# Volume per atom, minimum optical phonon frequency and elastic constant C44 of crystals that contain nitrogen: calculated values

The volume per atom, minimum optical phonon frequency and elastic constant C44 of 9 crystals that contain nitrogen were obtained from PBE calculations performed with VASP and are collected in the table.

| crystal | structure | volume per atom (Å³) | min. optical phonon at Γ (cm⁻¹) | C44 (GPa) |
|---|---|---|---|---|
| MgSnN2 | P3m1 | 14.442 | 128.1 | 48.73 |
| BaLi4N2 | I4_1/amd | 15.150 | 55.8 | 9.02 |
| Zr5SiN8 | F-43m | 12.841 | 30.4 | 70.54 |
| Al5GaN6 | P31m | 10.818 | 202.2 | 106.64 |
| GaInN2 | P-4m2 | 13.812 | 143.4 | 100.94 |
| Sc3InN4 | Pm-3m | 11.944 | 156.2 | 145.55 |
| In4AsP2N | R3m | 24.475 | 35.1 | 25.30 |
| ScAlIn2N4 | P3m1 | 14.321 | 71.3 | 50.85 |
| SrMg2N2 | P-3m1 | 14.676 | 131.3 | 78.18 |

Crystals with a higher elastic constant C44 tend to have a smaller volume per atom. Not every pair fits. For SrMg2N2 the elastic constant C44 is 78.18 GPa and the volume per atom is 14.676 Å³. For ScAlIn2N4 they are 50.85 GPa and 14.321 Å³. The volume per atom of SrMg2N2 is larger, although its elastic constant C44 is higher.